Table of band gaps for crystals that contain oxygen

This table contains band gaps of 15 crystals that contain oxygen, computed at the r2SCAN+rVV10 level with the unnamed code. Before these calculations, the structures were relaxed with PBE. Unlike the other columns, the mean atomic mass follows from the formula alone.

| crystal | band gap (eV) | mean atomic mass (u) |
|---|---|---|
| ScZn2Al3O8 (Cm) | 3.301 | 27 |
| VCr2AlO6 (R3) | 0.947 | 28 |
| Y2TiNiO6 (P2_1/c) | 2.400 | 38 |
| ZrHfCd2O6 (P4/mmm) | 0.000 | 59 |
| MgZn2O3 (P-3m1) | 2.349 | 34 |
| MgZn2O3 (P2_1/m) | 2.317 | 34 |
| TiTaMn2O6 (R3) | 0.000 | 43 |
| CoSnO3 (R-3) | 0.425 | 45 |
| TiVMn2O6 (R3) | 0.227 | 30 |
| Cr3MoO8 (Pm) | 0.000 | 32 |
| ZrHfSi2O8 (I-4) | 4.768 | 38 |
| CoNiO3 (R3c) | 0.000 | 33 |
| Cr3WO8 (Pm) | 0.000 | 39 |
| LaYAl2O6 (P4/mmm) | 3.605 | 38 |
| SiSn3O8 (Pmmm) | 1.483 | 43 |

No clear relation between the band gap and the mean atomic mass is seen in this table. Averaged over the 3 crystals that contain zinc, the band gap is 2.656 eV. The remaining crystals average 1.155 eV. Calculations of this kind leave open whether all of these crystals can be made, and some of them exist only on paper.